Gap between filled and empty levels and maximum atomic spin moment of silicon vacancies

The following 7 silicon vacancies were calculated with SCAN in VASP 6.6.1, and the table reports their gap between filled and empty levels and maximum atomic spin moment. The geometries were taken from an earlier relaxation performed with PBE.

<table>
<tr><th>crystal</th><th>crystal structure</th><th>defect</th><th>gap between filled and empty levels (eV)</th><th>max. spin moment of an atom (μB)</th></tr>
<tr><td>Si2GeN4</td><td>P2_1/m</td><td>Si vacancy (site 1 of 2), cell of 27 atoms</td><td>0.000</td><td>0.767</td></tr>
<tr><td>SiC</td><td>wurtzite</td><td>Si vacancy, cell of 35 atoms</td><td>0.000</td><td>0.365</td></tr>
<tr><td>Si3N4</td><td>I-43d</td><td>Si vacancy, cell of 27 atoms</td><td>0.476</td><td>0.519</td></tr>
<tr><td>Si5GeN8</td><td>I-4</td><td>Si vacancy (site 1 of 2), cell of 27 atoms</td><td>0.537</td><td>0.551</td></tr>
<tr><td>Si3Ge3N8</td><td>R3</td><td>Si vacancy, cell of 27 atoms</td><td>0.589</td><td>0.565</td></tr>
<tr><td>SiO2</td><td>P4_12_12</td><td>Si vacancy, cell of 23 atoms</td><td>0.805</td><td>0.817</td></tr>
<tr><td>SnSiO4</td><td>C222_1</td><td>Si vacancy, cell of 23 atoms</td><td>1.605</td><td>0.935</td></tr>
</table>

Taken as a whole, the entries with a larger gap between filled and empty levels also show a larger maximum atomic spin moment in most cases. One departure concerns the Si vacancy in Si5GeN8 and the Si vacancy in Si2GeN4. The gap between filled and empty levels is 0.537 eV for the Si vacancy in Si5GeN8 and 0.000 eV for the Si vacancy in Si2GeN4, while the maximum atomic spin moment is 0.551 μB and 0.767 μB respectively, so the maximum atomic spin moment of the Si vacancy in Si5GeN8 is smaller despite the larger gap between filled and empty levels.